## Computed band gap, maximum zone-centre phonon frequency without LO shift and density for crystals of space group Cc

Here we report calculated band gap, maximum zone-centre phonon frequency without LO shift and density for 11 crystals of space group Cc. All values come from PBEsol calculations run in the unnamed plane-wave code.

| crystal | band gap (eV) | max. phonon at Γ, no LO shift (cm⁻¹) | density (g/cm³) |
|---|---|---|---|
| ZnCd2Se3 | 0.7 | 210 | 5.6 |
| Ca2MgTe3 | 2.7 | 242 | 3.4 |
| Ca2MgSe3 | 2.9 | 269 | 3.0 |
| CuGe2As3 | 0.0 | 271 | 5.5 |
| CdPbAsP | 0.0 | 291 | 6.3 |
| Ca2MgS3 | 3.4 | 313 | 2.0 |
| Al2S3 | 2.8 | 497 | 2.3 |
| Ge2SnN4 | 0.8 | 833 | 6.1 |
| TiGeN2O | 2.6 | 875 | 3.5 |
| Ge2SiN4 | 2.6 | 884 | 5.1 |
| SiGeN2O | 3.8 | 979 | 3.7 |

Broadly, where the density is higher, the band gap is smaller. The trend does not hold for SiGeN2O and Al2S3. Although the density of SiGeN2O is higher (3.7 g/cm³ versus 2.3 g/cm³), its band gap (3.8 eV) is larger than that of Al2S3 (2.8 eV). Splitting the table, we find a mean density of 2.8 g/cm³ for the 3 crystals that contain calcium and of 4.8 g/cm³ for all others.